### Films that contain bismuth: surface energy, work function and density of states near the Fermi level

Calculated surface energy, work function and density of states near the Fermi level are tabulated for 17 films that contain bismuth. Calculations were done with PBEsol in Quantum ESPRESSO.

| crystal | crystal structure | film | surface energy (J/m²) | work function (eV) | DOS within 0.2 eV of the Fermi level (states/eV per atom) |
|---|---|---|---|---|---|
| La2Bi(100) | I4/mmm | 6.9 Å | 0.91 | 2.88 | 1.6 |
| NiBi(10-10) | NiAs type | 3.6 Å | 0.79 | 4.56 | 1.3 |
| Zr2GaBi(010) | Amm2 | 7.8 Å | 1.61 | 3.92 | 1.1 |
| Ti3Nb3Bi2(10-10) | R32 | 10.8 Å | 1.63 | 3.72 | 1.0 |
| NaYBi(100) | I4/mmm | 7.2 Å | 0.67 | 3.35 | 0.9 |
| FeBiI(100) | Pmn2_1 | 7.5 Å | 0.53 | 4.16 | 0.7 |
| AlInBi2(010) | Amm2 | 9.1 Å | 0.48 | 4.34 | 0.6 |
| Ni3Sn2Bi2(001) | C2/m | 5.2 Å | 0.71 | 4.13 | 0.6 |
| PtBi2(100) | I4/mmm | 5.1 Å | 0.81 | 4.07 | 0.5 |
| In2Bi(11-20) | P-6m2 | 13.6 Å | 0.41 | 3.92 | 0.5 |
| La2BiO2(101) | I4/mmm | 3.9 Å | 0.79 | 3.13 | 0.4 |
| NaBi3(0001) | P6_3/mmc | 8.4 Å | 0.29 | 3.71 | 0.4 |
| Au3Bi(100) | Pmmn | 9.1 Å | 0.88 | 4.73 | 0.4 |
| LiBi2(010) | Cmcm | 22.9 Å | 0.53 | 3.98 | 0.4 |
| ScBi(110) | rock salt | 12.6 Å | 1.03 | 4.08 | 0.3 |
| YBi(110) | rock salt | 8.8 Å | 1.03 | 3.86 | 0.3 |
| GaBi(110) | zinc blende | 6.7 Å | 0.43 | 4.32 | 0.2 |

At 1.6 states/eV per atom, the density of states near the Fermi level of La2Bi(100) is the highest in the table. The lowest is that of GaBi(110), at 0.2 states/eV per atom. The density of states near the Fermi level and the surface energy vary independently of each other in this set, as far as can be seen.